**Ionisation energy, band gap and electron affinity in a set of single layers**

For 8 single layers we calculated the ionisation energy, band gap and electron affinity with PBEsol, using PySCF, and the results are collected in the following table.

| crystal | ionisation energy (eV) | band gap (eV) | electron affinity (eV) |
|---|---|---|---|
| SnBiSbTe4 | 5.01 | 0.649 | 4.357 |
| As2Te3 | 4.37 | 0.797 | 3.573 |
| GeS | 4.54 | 1.204 | 3.336 |
| GeSn2S3 | 4.53 | 1.344 | 3.181 |
| Sb2O3 | 5.53 | 3.424 | 2.103 |
| AlBN2 | 5.37 | 3.864 | 1.506 |
| AlB3N4 | 5.71 | 4.464 | 1.246 |
| BN | 5.98 | 4.620 | 1.356 |

On the whole, the ionisation energy goes up with the band gap: where the band gap is larger, the ionisation energy tends to be higher too. The tendency does not hold everywhere. Compare GeSn2S3 and SnBiSbTe4: the band gap is 1.344 eV for GeSn2S3 and 0.649 eV for SnBiSbTe4, while the ionisation energy is 4.53 eV for GeSn2S3 and 5.01 eV for SnBiSbTe4, so the ionisation energy of GeSn2S3 is lower.

Averaged over the 3 crystals that contain boron, the ionisation energy is 5.69 eV. For the rest it is 4.80 eV. The ionisation energy spans from 4.37 eV for As2Te3 to 5.98 eV for BN.